## Data brief on crystals that contain silver: Poisson's ratio, bulk modulus and elastic constant C33

Below are the Poisson's ratio, bulk modulus and elastic constant C33 of 10 crystals that contain silver, each calculated with PBEsol using GPAW.

```
crystal	structure	Poisson's ratio	bulk modulus (GPa)	C33 (GPa)
K2AgI3	P-3m1	0.385	19.9	29
BaAgBi	P6_3/mmc	0.242	40.7	45
AlAgTe2	I-42d	0.343	50.7	64
GaAgTe2	P-4m2	0.352	50.0	67
InAgSe2	P-4m2	0.381	55.1	69
GaAgSe2	P-4m2	0.366	61.6	87
Cu7AgO4	R-3m	0.486	113.0	106
BeAg2SnS4	I-42m	0.359	71.4	106
Al2CoAg	P4/mmm	0.308	137.4	149
AgGaS2	P3m1	0.359	87.7	195
```

There is no evident trend connecting the bulk modulus with the Poisson's ratio in these data. The Poisson's ratio is highest for Cu7AgO4 and lowest for BaAgBi, at 0.486 and 0.242 respectively.